**Crystals that contain tantalum and their calculated volume per atom, density of states near the Fermi level and density**

We consider 12 crystals that contain tantalum. Their volume per atom, density of states near the Fermi level and density, given in the table, are results of r2SCAN+SOC calculations carried out in the unnamed plane-wave code.

| crystal | volume per atom (Å³) | DOS within 0.2 eV of the Fermi level (states/eV per atom) | density (g/cm³) |
|---|---|---|---|
| Ti2TaW5 (I4/mmm) | 16.07 | 1.06 | 15.45 |
| TaWCN (Pmm2) | 10.60 | 0.06 | 15.30 |
| TaRu (CsCl type) | 15.69 | 1.45 | 14.93 |
| Ta2AlW (P4_2/mmc) | 16.60 | 1.09 | 14.32 |
| TaN (P-62m) | 11.35 | 0.09 | 14.27 |
| TaMoN (P4/nmm) | 12.33 | 0.25 | 13.06 |
| ZrHf2TaN4 (P3m1) | 11.41 | 0.34 | 12.46 |
| Ta2Nb4C3 (P-3m1) | 14.01 | 0.23 | 10.14 |
| TaBe2 (cubic Laves) | 11.46 | 0.53 | 9.61 |
| Ta2Al3Co (R-3m) | 14.52 | 0.75 | 9.57 |
| BaNaTa2O6 (P4/mmm) | 13.02 | 0.17 | 7.88 |
| TiTaNbAl5 (P4/mmm) | 16.11 | 0.32 | 5.88 |

On the whole, crystals with a larger volume per atom also have a higher density of states near the Fermi level. The tendency does not hold in every case. Compare Ta2Nb4C3 and ZrHf2TaN4: the former has the larger volume per atom (14.01 Å³ against 11.41 Å³), but its density of states near the Fermi level is lower (0.23 states/eV per atom against 0.34 states/eV per atom).

A second exception is found in TiTaNbAl5 and Ta2Al3Co: TiTaNbAl5 has the larger volume per atom (16.11 Å³ against 14.52 Å³), yet its density of states near the Fermi level of 0.32 states/eV per atom is lower than that of Ta2Al3Co, which is 0.75 states/eV per atom. For Ti2TaW5 and TiTaNbAl5, the volumes per atom are nearly equal (16.07 Å³, 16.11 Å³), whereas the densities of states near the Fermi level, 1.06 states/eV per atom and 0.32 states/eV per atom, differ markedly.